Below are 12 crystals that contain gallium with their Young's modulus, bulk modulus and minimum optical phonon frequency, each calculated in UPET using PET-MAD-S 1.6.

| crystal | Young's modulus (GPa) | bulk modulus (GPa) | min. optical phonon at Γ (cm⁻¹) |
|---|---|---|---|
| AlGaS3 (Cc) | 61.89 | 37.14 | 81 |
| LaGaRu (P4/nmm) | 68.45 | 44.71 | 71 |
| AlGa2InSb4 (Cm) | 66.94 | 47.09 | 40 |
| Ga2In4Sb3As3 (P3m1) | 63.02 | 49.09 | 26 |
| ZnGaAgSe3 (Cm) | 54.83 | 55.37 | 37 |
| Ga5InP6 (P3m1) | 113.24 | 75.36 | 43 |
| Sr2Ta2GaIr4 (C2/m) | 105.06 | 109.16 | 72 |
| GaHgO2 (P6_3/mmc) | 103.69 | 132.12 | -135 |
| ScGa2In3N6 (Cm) | 171.24 | 150.89 | 92 |
| AlGaIn4N6 (Cm) | 189.80 | 155.69 | 77 |
| YGa2InN4 (P2/m) | 216.87 | 195.30 | 93 |
| AlGaSeO6 (P-42_1m) | 336.04 | 219.97 | 152 |

Sorting by Young's modulus roughly sorts by bulk modulus too: the higher the Young's modulus, the higher the bulk modulus, on the whole. Exceptions exist, among them LaGaRu and ZnGaAgSe3. The Young's modulus of LaGaRu is higher (68.45 GPa versus 54.83 GPa), while its bulk modulus is lower (44.71 GPa versus 55.37 GPa). The highest bulk modulus belongs to AlGaSeO6 (219.97 GPa), the lowest to AlGaS3 (37.14 GPa). The table lists imaginary frequencies as negative numbers. Where one appears, the structure is not stable in this form.